# Calculated values of formation energy and lattice parameter b across crystals of space group Fddd that contain oxygen

For 9 crystals of space group Fddd that contain oxygen, the formation energy and lattice parameter b were calculated with PBEsol using VASP, and the results are collected in the table below.

| crystal | formation energy (eV/atom) | b (Å) |
|---|---|---|
| Ag2SeO4 | -0.462 | 11.29 |
| Ag2SO4 | -0.910 | 11.32 |
| SnO2 | -1.294 | 11.32 |
| Na2SeO4 | -1.420 | 10.17 |
| BiOF | -1.854 | 8.20 |
| Na2SO4 | -1.911 | 9.79 |
| MgMn2O4 | -2.035 | 8.10 |
| K3Ca2SbO6 | -2.135 | 9.82 |
| SiO2 | -2.873 | 9.48 |

The formation energy ranges from -2.873 eV/atom for SiO2 to -0.462 eV/atom for Ag2SeO4. As a rule, though not in every case, the formation energy is higher where the lattice parameter b is larger. K3Ca2SbO6 and BiOF go against this tendency. K3Ca2SbO6 has the larger lattice parameter b (9.82 Å against 8.20 Å), yet its formation energy is lower (-2.135 eV/atom against -1.854 eV/atom).